The table lists surface energy and mean nearest-neighbour distance for 20 films that contain tin. All values were calculated with SevenNet-l3i5 in SevenNet.

```
crystal           crystal structure    film  surface energy (J/m²)  mean nearest-neighbour distance (Å)
FeRu2Sn(110)                Heusler   8.7 Å                   1.60                               2.5808
IrSnO4(100)                    Cmmm  13.3 Å                   1.33                               2.0049
Sc2Ni2Sn(100)                P4/mbm   7.1 Å                   1.25                               2.5742
CoSn(10-10)                  P6/mmm  15.1 Å                   1.18                               2.5774
Ti3Sn(0001)                P6_3/mmc   7.0 Å                   1.14                               2.8698
NiCuAgSn(100)                Pmn2_1   4.3 Å                   0.95                               2.5818
SnGeSiC(11-20)                  R3m   5.6 Å                   0.93                               2.0512
ZnSnO3(001)                    C2/m  22.6 Å                   0.78                               1.9971
Cu2AuSn(100)                   Ama2   6.7 Å                   0.72                               2.6045
CuAu3Sn4(100)                  C2/m   5.4 Å                   0.56                               2.6823
Cd2SnF6(100)                 I4/mmm   5.9 Å                   0.37                               2.3169
Mg2Sn2As3(11-20)                R3m  10.1 Å                   0.30                               2.6569
HfSnS4(110)                  I4_1/a   8.8 Å                   0.24                               2.4711
Sn7Se5S2(110)                  C2/m   8.1 Å                   0.20                               2.7204
CuAuSn8(010)                   C222   6.1 Å                   0.20                               2.7944
SnSe(110)                 rock salt  12.6 Å                   0.19                               2.8315
GeSnSe2(11-20)                  R3m   4.1 Å                   0.13                               2.6463
GeSn2C(11-20)                  P3m1   5.9 Å                   0.08                               2.2111
AuSn2Sb2(010)                  Aea2  19.7 Å                   0.05                               2.7780
Mg2ZnSnO4(110)                 I4mm   8.7 Å                  -0.06                               2.0206
```

The highest surface energy is that of FeRu2Sn(110), at 1.60 J/m². The lowest surface energy is that of Mg2ZnSnO4(110), at -0.06 J/m². Mean nearest-neighbour distance says little about surface energy in this set. No clear pattern shows. Similar mean nearest-neighbour distance does not mean similar surface energy here. SnGeSiC(11-20) and Mg2ZnSnO4(110) have 2.0512 Å and 2.0206 Å, but 0.93 J/m² and -0.06 J/m².